Electron affinity, minimum direct gap, mean nearest-neighbour distance and surface energy of films that contain molybdenum

Calculated values of electron affinity, minimum direct gap, mean nearest-neighbour distance and surface energy are reported here for 12 films that contain molybdenum. They were obtained with the unnamed code at the r2SCAN level.

| crystal | crystal structure | film | electron affinity (eV) | minimum direct gap (eV) | mean nearest-neighbour distance (Å) | surface energy (J/m²) |
|---|---|---|---|---|---|---|
| CaMoO4(101) | I4_1/a | 4.7 Å | 2.70 | 4.83 | 1.8452 | 0.542 |
| BaMoO4(001) | I4_1/a | 6.3 Å | 2.55 | 4.43 | 1.9251 | 0.418 |
| SrMoO4(001) | I4_1/a | 9.1 Å | 3.30 | 4.14 | 1.8999 | 0.525 |
| ZnMoO4(001) | P2/c | 9.7 Å | 4.94 | 3.28 | 1.8095 | 0.833 |
| MoPbO4(001) | I4_1/a | 12.0 Å | 4.35 | 3.03 | 1.8932 | 0.323 |
| Ba3MoO6(010) | C2/m | 6.0 Å | 1.41 | 2.95 | 2.1103 | 0.581 |
| In2MoO6(001) | P4_2/mnm | 19.3 Å | 3.35 | 1.53 | 1.9617 | 1.367 |
| BaMo3Te3(0001) | P6_3/m | 4.6 Å | 3.67 | 1.15 | 2.7446 | 0.637 |
| ZnMoN2(11-20) | P6_3/mmc | 4.3 Å | 4.08 | 0.48 | 1.8835 | 2.584 |
| MgMoN2(11-20) | P6_3/mmc | 7.2 Å | 3.42 | 0.23 | 2.0056 | 3.344 |
| InMo3Te3(0001) | P6_3/m | 9.2 Å | 4.44 | 0.20 | 2.7622 | 0.823 |
| WMoSi2C4(11-20) | P3m1 | 7.7 Å | 4.67 | 0.19 | 1.8821 | 2.120 |

Crystals with a larger minimum direct gap generally have a lower surface energy, although the trend is not without exceptions. CaMoO4(101) and MoPbO4(001) depart from this trend: CaMoO4(101) has the larger minimum direct gap (4.83 eV against 3.03 eV), yet its surface energy is higher (0.542 J/m² against 0.323 J/m²).

ZnMoO4(001) and Ba3MoO6(010) also run counter to the trend: although the minimum direct gap of ZnMoO4(001) is larger (3.28 eV compared with 2.95 eV), its surface energy, at 0.833 J/m², is higher than that of Ba3MoO6(010), at 0.581 J/m². Across the table, the minimum direct gap is largest for CaMoO4(101) (4.83 eV) and smallest for WMoSi2C4(11-20) (0.19 eV).